The table below lists the work function, density of states near the Fermi level, band gap and surface energy of 8 films that contain strontium, calculated with PBEsol in VASP.

| crystal | crystal structure | film | work function (eV) | DOS within 0.2 eV of the Fermi level (states/eV per atom) | band gap (eV) | surface energy (J/m²) |
|---|---|---|---|---|---|---|
| SrHfRu4Si4(010) | C2/m | 6.2 Å | 4.26 | 0.66 | 0.00 | 2.20 |
| SrCo2Ge2(101) | I4/mmm | 3.7 Å | 4.63 | 1.05 | 0.00 | 1.45 |
| Sr2NbRuO6(100) | I4/m | 11.1 Å | 4.04 | 0.32 | 0.00 | 1.41 |
| SrRuO3(100) | Pnma | 8.2 Å | 4.53 | 0.87 | 0.00 | 1.26 |
| SrCuO2(001) | Cmcm | 5.9 Å | 3.43 | 0.72 | 0.00 | 1.06 |
| SrMn2As2(11-20) | P-3m1 | 7.9 Å | 3.41 | 0.67 | 0.00 | 0.91 |
| SrCu2Sb2(100) | P4/nmm | 4.5 Å | 3.90 | 0.41 | 0.00 | 0.66 |
| SrAu2As2(100) | P4/nmm | 4.5 Å | 3.94 | 0.44 | 0.00 | 0.58 |

Crystals with a higher surface energy generally have a larger work function as well, although the trend is not without exceptions. Compare SrCuO2(001) with SrAu2As2(100): the former has the higher surface energy, at 1.06 J/m² against 0.58 J/m², but its work function of 3.43 eV is smaller than the 3.94 eV of SrAu2As2(100). At 2.20 J/m², the surface energy of SrHfRu4Si4(010) is the highest in the set. At the other end, SrAu2As2(100) has a surface energy of 0.58 J/m².